Minimum direct gap, electron affinity and ionisation energy of films with (11-20) faces

Here 10 films with (11-20) faces are set side by side by their minimum direct gap, electron affinity and ionisation energy. Every value was computed with r2SCAN using GPAW. These calculations started from structures already relaxed with LDA.

| crystal | crystal structure | film | minimum direct gap (eV) | electron affinity (eV) | ionisation energy (eV) |
|---|---|---|---|---|---|
| NaYF4(11-20) | R-3m | 7.7 Å | 7.0 | 0.82 | 7.82 |
| NaAlSeS(11-20) | R3m | 16.2 Å | 2.5 | 2.68 | 5.11 |
| GaP(11-20) | wurtzite | 7.6 Å | 2.2 | 3.76 | 5.81 |
| GaInAsP(11-20) | R3m | 8.1 Å | 1.8 | 3.89 | 5.35 |
| GaInBiAs(11-20) | P3m1 | 4.3 Å | 1.6 | 3.49 | 5.11 |
| CdHgTeSe(11-20) | P3m1 | 8.8 Å | 1.4 | 4.21 | 5.63 |
| Al2BiAs(11-20) | R3m | 8.4 Å | 1.4 | 3.99 | 4.92 |
| GaBP2(11-20) | R3m | 7.0 Å | 1.3 | 4.59 | 5.59 |
| BeGeAs2(11-20) | R3m | 7.6 Å | 0.9 | 4.78 | 5.17 |
| Ga3SbAsP(11-20) | P3m1 | 6.0 Å | 0.5 | 4.84 | 5.20 |

Of all the crystals listed, NaYF4(11-20) has the largest minimum direct gap, namely 7.0 eV, and Ga3SbAsP(11-20) the smallest, namely 0.5 eV. As a rule, crystals with a larger minimum direct gap here have a smaller electron affinity, though the pattern is not without exceptions. Not every crystal follows suit. Although GaP(11-20) exceeds GaInBiAs(11-20) in minimum direct gap, with 2.2 eV against 1.6 eV, its electron affinity of 3.76 eV is larger than that of GaInBiAs(11-20), which is 3.49 eV.